For 9 crystals that contain zirconium, we calculated the basal-plane phonon-limited resistivity at 300 K, basal-plane product of resistivity and mean free path and electron–phonon coupling constant with r2SCAN in the unnamed code, and the results are collected below.

```
crystal   structure  basal-plane phonon-limited resistivity at 300 K (μΩ cm)  basal-plane product of resistivity and mean free path (×10⁻¹⁶ Ω m²)  electron–phonon coupling λ
ZrTaCN          R3m                                                       17                                                                 8.04                       0.713
ZrTiGe       P4/nmm                                                       44                                                                12.46                       0.589
Zr2PdSb3      P-4m2                                                       28                                                                14.60                       0.518
Zr2GaSb3      P-4m2                                                       22                                                                16.11                       0.409
Zr2C           R-3m                                                       21                                                                12.29                       0.363
ZrWC2         P-6m2                                                       34                                                                37.88                       0.326
MgZr3        I4/mmm                                                       68                                                                30.95                       0.296
ZrHfC2        P-6m2                                                       19                                                                28.60                       0.273
Zr3C2          R-3m                                                       18                                                                17.28                       0.200
```

There is a general tendency here: where the basal-plane product of resistivity and mean free path is larger, the electron–phonon coupling constant is usually smaller. Comparing ZrWC2 and Zr3C2 shows an exception. The basal-plane product of resistivity and mean free path is larger for ZrWC2 (37.88 ×10⁻¹⁶ Ω m²) than for Zr3C2 (17.28 ×10⁻¹⁶ Ω m²). The electron–phonon coupling constant, however, is larger for ZrWC2 (0.326) than for Zr3C2 (0.200). Likewise, Zr2PdSb3 and Zr2C do not follow the trend. The basal-plane product of resistivity and mean free path of Zr2PdSb3 is larger, at 14.60 ×10⁻¹⁶ Ω m² against 12.29 ×10⁻¹⁶ Ω m² for Zr2C, yet the electron–phonon coupling constant of Zr2PdSb3, 0.518, is larger than that of Zr2C, 0.363. ZrTiGe and Zr2C have almost the same basal-plane product of resistivity and mean free path (12.46 ×10⁻¹⁶ Ω m² and 12.29 ×10⁻¹⁶ Ω m²), but their electron–phonon coupling constant differs clearly: 0.589 against 0.363. ZrWC2 has the largest basal-plane product of resistivity and mean free path in the table, at 37.88 ×10⁻¹⁶ Ω m², while ZrTaCN has the smallest basal-plane product of resistivity and mean free path, at 8.04 ×10⁻¹⁶ Ω m².